Set: 6 crystals that contain lanthanum. Quantities: mean nearest-neighbour distance and density. Source: PET-OMAD-S+D3(BJ) calculations in UPET. Mean atomic mass comes from the formula, not from the calculations.

| crystal | structure | mean nearest-neighbour distance (Å) | density (g/cm³) | mean atomic mass (u) |
|---|---|---|---|---|
| LaLuSi2O7 | C2 | 1.75 | 5.4 | 44 |
| Cs2NaLaBr2Cl4 | I4/mmm | 2.91 | 3.7 | 73 |
| La2MgTiO6 | P2_1/c | 2.05 | 6.1 | 45 |
| Cs2NaLaCl6 | Fm-3m | 2.89 | 3.4 | 64 |
| LaCl3 | P6_3/m | 2.93 | 3.9 | 61 |
| LaGaO3 | R-3c | 2.06 | 7.3 | 51 |

- Of all entries, LaGaO3 shows the highest density, 7.3 g/cm³. At the other end is Cs2NaLaCl6, with 3.4 g/cm³.
- In most cases, where the density is higher, the mean atomic mass is lower.
- LaGaO3 goes against this. Its density is higher than that of LaLuSi2O7 (7.3 g/cm³ against 5.4 g/cm³). Yet its mean atomic mass is higher (51 u against 44 u).
- Among the 3 crystals that contain chlorine, the mean density is 3.7 g/cm³. Among the others it is 6.3 g/cm³.